### Results for crystals of two elements: Young's modulus and elastic constant C13

We calculated Young's modulus and elastic constant C13 for 11 crystals of two elements with CHGNet 0.3.0 in the chgnet package, and the results are collected in the table below.

| crystal | Young's modulus (GPa) | C13 (GPa) |
|---|---|---|
| WC (WC type) | 173.6 | 159 |
| NbN (WC type) | 170.0 | 277 |
| CaNi5 (P6/mmm) | 148.6 | 103 |
| SnO2 (P4_2/mnm) | 147.1 | 112 |
| NiSi (P4/mmm) | 115.2 | 153 |
| MoSi2 (P6_222) | 83.0 | 150 |
| InN (wurtzite) | 80.6 | 67 |
| CaZn5 (P6/mmm) | 47.2 | 53 |
| CdPd (WC type) | 43.6 | 98 |
| Au3Pd (P-6m2) | 21.1 | 106 |
| CdAg (WC type) | 20.4 | 54 |

In most cases a higher elastic constant C13 goes along with a higher Young's modulus. The trend breaks for MoSi2 and CaNi5. With 150 GPa against 103 GPa, the elastic constant C13 of MoSi2 is higher, while its Young's modulus of 83.0 GPa is lower than the 148.6 GPa of CaNi5. Another exception is Au3Pd compared with InN. Au3Pd has the higher elastic constant C13 (106 GPa against 67 GPa), yet its Young's modulus of 21.1 GPa is lower than the 80.6 GPa of InN.